This table gives calculated gap between filled and empty levels and defect formation energy for 6 point defects in crystals that contain scandium. All values come from PBE calculations that we run in VASP.

```
crystal      crystal structure                                               defect  gap between filled and empty levels (eV)  defect formation energy (eV)
YSc2Al2InN6                 P1     Y-on-Sc antisite (site 2 of 2), cell of 36 atoms                                       2.5                           0.4
Sc2AlInN4                   Cm                  Sc-on-Al antisite, cell of 32 atoms                                       1.2                          -1.8
YScGaN3                   P3m1                   Y-on-Ga antisite, cell of 24 atoms                                       0.5                          -2.5
ScAl2InN4                  R3m  N vacancy (next to 3 Al and 3 Sc), cell of 31 atoms                                       0.0                           4.0
Sc4InN5                   Immm            N vacancy (site 2 of 3), cell of 29 atoms                                       0.0                           2.2
ScAl3O6                     R3           Al vacancy (site 2 of 3), cell of 39 atoms                                       0.0                          11.2
```

Crystals with a higher defect formation energy tend to have a smaller gap between filled and empty levels. Compared with the Y-on-Ga antisite in YScGaN3, the Y-on-Sc antisite in YSc2Al2InN6 goes against the trend. It has a higher defect formation energy, 0.4 eV instead of -2.5 eV, and still its gap between filled and empty levels of 2.5 eV is larger than the 0.5 eV of the Y-on-Ga antisite in YScGaN3.

The defect energies assume neutral defects and atoms exchanged with the pure elements.